Using SIESTA 5.4.2, we computed the effective electron mass and effective hole mass of 11 crystals that contain hafnium at the PBE level. The results are listed in the table. The geometries underlying these results were relaxed with PBEsol in a preceding step. The mean atomic mass is determined by the composition and is therefore not an outcome of the calculations.

| crystal | structure | electron mass (mₑ) | mean atomic mass (u) | hole mass (mₑ) |
|---|---|---|---|---|
| HfSiGeSnO8 | Imm2 | 0.30 | 43.8 | 1.56 |
| HfSi4GeN8 | Pm | 0.64 | 34.0 | 1.43 |
| LiHf2SbO6 | I-42m | 0.48 | 58.2 | 1.43 |
| HfTiPb2N4 | Pmc2_1 | 0.47 | 87.1 | 0.61 |
| Hf3N4 | Fd-3m | 0.25 | 84.5 | 0.63 |
| HfSnPb2O6 | I4mm | 0.32 | 80.8 | 0.69 |
| BaHf2PbO6 | Pm | 0.82 | 79.8 | 0.68 |
| ZrHfGeSnO8 | Pmmm | 0.32 | 49.1 | 1.93 |
| HfSi4C5 | P3m1 | 0.95 | 35.1 | 0.72 |
| HfC | P6_3mc | 0.42 | 95.3 | 0.94 |
| Hf3Ge3N8 | P-6 | 0.33 | 61.8 | 1.27 |

With an effective hole mass of 1.93 mₑ, ZrHfGeSnO8 stands at the upper end of the range, while HfTiPb2N4, at 0.61 mₑ, marks the lower end. The mean atomic mass and the effective hole mass are inversely correlated: where the mean atomic mass is higher, the effective hole mass is usually smaller. For LiHf2SbO6 and HfSi4C5 the trend is reversed: LiHf2SbO6 has the higher mean atomic mass of the two (58.2 u against 35.1 u), while its effective hole mass is larger (1.43 mₑ against 0.72 mₑ). A similar inversion also appears for HfC relative to BaHf2PbO6: its mean atomic mass is higher (95.3 u against 79.8 u), while its effective hole mass of 0.94 mₑ is larger than the value of 0.68 mₑ obtained for BaHf2PbO6. Separating the 4 crystals that contain germanium from the rest gives mean values of the effective hole mass of 1.55 mₑ and 0.81 mₑ, respectively.